### Maximum atomic spin moment, volume per atom and formation energy: crystals of space group Im-3m

Each of the 8 crystals of space group Im-3m in this table has its maximum atomic spin moment, volume per atom and formation energy given, calculated with PBE in VASP.

| crystal | max. spin moment of an atom (μB) | volume per atom (Å³) | formation energy (eV/atom) |
|---|---|---|---|
| Cd4Ni3Sn3 | 0.0 | 19.7 | -0.044 |
| Ni3Si4Ge3 | 0.0 | 14.4 | -0.110 |
| Lu4Al6Ga6Co | 0.0 | 17.9 | -0.478 |
| Ga3In4Co3 | 0.7 | 18.2 | 0.000 |
| Y4Ga12Fe | 1.6 | 18.8 | -0.536 |
| Mn3Co5 | 2.9 | 11.6 | 0.003 |
| Mn4Co6IrSi6 | 3.1 | 12.2 | -0.413 |
| MnAl3Ni4 | 3.3 | 12.1 | -0.522 |

In this table the maximum atomic spin moment and the formation energy show no clear relation.